# Calculated density and volume per atom of crystals of space group P3m1

For 9 crystals of space group P3m1, I ran PBE calculations in CP2K 2026.2 and collected the density and volume per atom in the table below. The mean atomic mass follows from the formula alone and was not computed.

| crystal | density (g/cm³) | volume per atom (Å³) | mean atomic mass (u) |
|---|---|---|---|
| Ti2VCN2 | 5.458 | 9.466 | 31 |
| NbMo2CN2 | 8.437 | 10.655 | 54 |
| TiNbCN | 6.301 | 10.988 | 42 |
| TaVN2 | 9.064 | 11.904 | 65 |
| Si3Ge3Sn2 | 4.409 | 25.404 | 67 |
| Ca3Se2S | 3.346 | 25.658 | 52 |
| Si9Sn7 | 4.277 | 26.299 | 68 |
| GePb2C | 7.829 | 26.461 | 125 |
| AlTlSbP | 5.512 | 28.929 | 96 |

There is a tendency for the mean atomic mass to be higher where the volume per atom is larger. An exception to this is Ca3Se2S compared with TaVN2. Its volume per atom is larger (25.658 Å³ against 11.904 Å³), and still its mean atomic mass (52 u) is lower than that of TaVN2 (65 u). For the 4 crystals that contain nitrogen, the mean volume per atom comes to 10.753 Å³, compared with 26.550 Å³ for all other entries.